## Table of maximum atomic spin moment and maximum gap near the Fermi level for point defects in crystals that contain oxygen

Calculations with HSE06, performed in the unnamed code, provide the maximum atomic spin moment and maximum gap near the Fermi level of 14 point defects in crystals that contain oxygen, which are shown in the table. The atomic positions and cell shapes were optimized in advance with another method, r2SCAN.

<table>
<tr><th>crystal</th><th>crystal structure</th><th>defect</th><th>max. spin moment of an atom (μB)</th><th>max. gap near the Fermi level (eV)</th></tr>
<tr><td>CaO2</td><td>C2/c</td><td>Na-doped, cell of 54 atoms</td><td>0.2</td><td>4.7</td></tr>
<tr><td>ScTaO4</td><td>P2/c</td><td>Ta-on-Sc antisite, cell of 24 atoms</td><td>0.6</td><td>4.5</td></tr>
<tr><td>Sr3V2O8</td><td>R-3m</td><td>Hf-doped, cell of 26 atoms</td><td>0.3</td><td>4.2</td></tr>
<tr><td>TaInO4</td><td>P2/c</td><td>3.12% H</td><td>0.1</td><td>4.2</td></tr>
<tr><td>Ca2SnO4</td><td>Pbam</td><td>Ga-doped, cell of 56 atoms</td><td>0.3</td><td>4.0</td></tr>
<tr><td>Ni2SiO4</td><td>spinel</td><td>Cl-doped, cell of 28 atoms</td><td>1.7</td><td>3.6</td></tr>
<tr><td>AlGa3O6</td><td>R3</td><td>Ga vacancy (site 3 of 3), cell of 39 atoms</td><td>0.7</td><td>3.3</td></tr>
<tr><td>Na2MoO4</td><td>spinel</td><td>Mo vacancy, cell of 27 atoms</td><td>1.4</td><td>3.0</td></tr>
<tr><td>SnO2</td><td>I4_1/amd</td><td>N-doped, cell of 30 atoms</td><td>0.7</td><td>3.0</td></tr>
<tr><td>Na2H6SeSO10</td><td>P1</td><td>Hg-doped, cell of 40 atoms</td><td>0.3</td><td>2.8</td></tr>
<tr><td>LiNbO3</td><td>R3c</td><td>Lu-doped, cell of 40 atoms</td><td>0.8</td><td>2.4</td></tr>
<tr><td>SiO2</td><td>P4_12_12</td><td>6.25% Fe</td><td>3.2</td><td>2.3</td></tr>
<tr><td>LiLa2FeO6</td><td>R-3</td><td>S-doped, cell of 40 atoms</td><td>2.8</td><td>2.0</td></tr>
<tr><td>Ta2O5</td><td>Pmmn</td><td>25% Al</td><td>0.9</td><td>1.1</td></tr>
</table>

In general, the maximum gap near the Fermi level is smaller where the maximum atomic spin moment is larger, with some exceptions. The comparison of Cl-doped Ni2SiO4 with Hg-doped Na2H6SeSO10 runs against this pattern. Although Cl-doped Ni2SiO4 has a larger maximum atomic spin moment (1.7 μB versus 0.3 μB), its maximum gap near the Fermi level of 3.6 eV is larger than that of Hg-doped Na2H6SeSO10 (2.8 eV). In this set, SiO2 with 6.25% Fe stands at the top in maximum atomic spin moment, with 3.2 μB, and TaInO4 with 3.12% H at the bottom, with 0.1 μB.